# Crystals that contain indium and their computed elastic constant C44, shear modulus and maximum zone-centre phonon frequency without LO shift

We computed elastic constant C44, shear modulus and maximum zone-centre phonon frequency without LO shift with PET-OMAD-S in UPET 0.3.1 for 12 crystals that contain indium, and the table gives the results.

\begin{tabular}{lrrr}
\hline
crystal & C44 (GPa) & shear modulus (GPa) & max. phonon at Γ, no LO shift (cm⁻¹) \\
\hline
In2SbP (R-3m) & 32 & 22.9 & 180 \\
Ga5InAs6 (P3m1) & 28 & 33.8 & 262 \\
AlIn4Sb5 (R3m) & 19 & 21.6 & 306 \\
AlIn2Sb2As (I-4m2) & 31 & 24.3 & 315 \\
In4AsP3 (R3m) & 26 & 29.9 & 324 \\
Li2MgIn (Heusler) & 40 & 21.1 & 330 \\
YInN2 (P4/mmm) & 95 & 102.3 & 467 \\
Lu3InN4 (I4/mmm) & 144 & 124.9 & 493 \\
YIn2N3 (P-3m1) & 79 & 87.6 & 554 \\
In2BP3 (I-4m2) & 41 & 37.3 & 597 \\
GaInO3 (R3c) & 65 & 74.8 & 626 \\
Y3Ga2InN6 (P3m1) & 37 & 37.6 & 662 \\
\hline
\end{tabular}

The shear modulus runs from 21.1 GPa for Li2MgIn up to 124.9 GPa for Lu3InN4. The elastic constant C44 and the shear modulus move in the same direction for most of these crystals, with a higher elastic constant C44 generally meaning a higher shear modulus. Look at Li2MgIn and Ga5InAs6 to see that the rule is not strict: Li2MgIn has a higher elastic constant C44 (40 GPa against 28 GPa), but a lower shear modulus (21.1 GPa against 33.8 GPa). Likewise, when we compare In2SbP with In4AsP3, we see a higher elastic constant C44 for In2SbP (32 GPa vs. 26 GPa) together with a lower shear modulus (22.9 GPa vs. 29.9 GPa). A mean shear modulus of 88.1 GPa holds for the 4 crystals that contain nitrogen, while the rest average 33.2 GPa.